## Calculated effective electron mass, effective hole mass and band gap of crystals of space group Cm

Calculations with PBE in CP2K were carried out for 7 crystals of space group Cm. The table gives the resulting effective electron mass, effective hole mass and band gap. All calculations start from geometries relaxed with PBEsol. The column for mean atomic mass requires no calculation of the kind described above. It is determined by the formula.

```
crystal	mean atomic mass (u)	electron mass (mₑ)	hole mass (mₑ)	band gap (eV)
ScAl4InN6	29	0.297	1.3	2.63
Si13Ge	31	0.262	0.2	0.61
Hf2N2O	80	1.258	1.3	1.95
YAl2InO6	35	0.363	4.0	3.02
Zn5CdSe3S3	64	0.131	0.3	1.46
Y2ScAlGaN5	39	0.371	0.5	0.92
Ga3AlAs4	67	0.048	0.1	0.68
```

There is a general tendency for the effective hole mass to be larger in crystals whose band gap is larger. Zn5CdSe3S3 and Y2ScAlGaN5 run against this tendency. Zn5CdSe3S3 has the larger band gap of the two (1.46 eV against 0.92 eV), yet its effective hole mass is smaller (0.3 mₑ against 0.5 mₑ). The band gap ranges from 0.61 eV for Si13Ge to 3.02 eV for YAl2InO6.

Whether each of these crystals can be made is not settled by such calculations, and several exist only on paper.